# Crystals that contain zinc: band gap and mean nearest-neighbour distance

For 14 crystals that contain zinc, the table gives band gap and mean nearest-neighbour distance. The values come from optB88-vdW calculations that I run in SIESTA 5.4.2.

```json
[
  {"crystal": "ZnCu2Cl6", "structure": "C2/m", "band gap (eV)": 0.000, "mean nearest-neighbour distance (Å)": 2.448},
  {"crystal": "Zn2CdSb2P4", "structure": "P-42m", "band gap (eV)": 0.000, "mean nearest-neighbour distance (Å)": 2.626},
  {"crystal": "ZnHgSeS", "structure": "R3m", "band gap (eV)": 0.000, "mean nearest-neighbour distance (Å)": 2.465},
  {"crystal": "TiZn2GeO6", "structure": "R3", "band gap (eV)": 2.522, "mean nearest-neighbour distance (Å)": 1.917},
  {"crystal": "BaZnSO", "structure": "Cmcm", "band gap (eV)": 2.301, "mean nearest-neighbour distance (Å)": 2.313},
  {"crystal": "RbZnCl3", "structure": "P6_3/mmc", "band gap (eV)": 4.157, "mean nearest-neighbour distance (Å)": 2.693},
  {"crystal": "Mg3ZnO4", "structure": "P4/mmm", "band gap (eV)": 2.685, "mean nearest-neighbour distance (Å)": 2.124},
  {"crystal": "Zn2CdO3", "structure": "P6_3mc", "band gap (eV)": 0.194, "mean nearest-neighbour distance (Å)": 2.009},
  {"crystal": "Zn2PbO4", "structure": "Cmmm", "band gap (eV)": 0.000, "mean nearest-neighbour distance (Å)": 2.007},
  {"crystal": "ZnCdSe2", "structure": "P3m1", "band gap (eV)": 0.618, "mean nearest-neighbour distance (Å)": 2.554},
  {"crystal": "ZnSn2Se3", "structure": "I4/mmm", "band gap (eV)": 0.000, "mean nearest-neighbour distance (Å)": 2.677},
  {"crystal": "Zn6Se5S", "structure": "R3", "band gap (eV)": 1.310, "mean nearest-neighbour distance (Å)": 2.445},
  {"crystal": "Zn2CdSe2S", "structure": "I-4m2", "band gap (eV)": 1.092, "mean nearest-neighbour distance (Å)": 2.450},
  {"crystal": "ZnHgSe2", "structure": "P3m1", "band gap (eV)": 0.000, "mean nearest-neighbour distance (Å)": 2.528}
]
```

Of all the crystals here, RbZnCl3 comes out with the largest mean nearest-neighbour distance (2.693 Å), while TiZn2GeO6 has the smallest (1.917 Å). Here the mean nearest-neighbour distance and the band gap seem unrelated, at least in any way the table makes clear.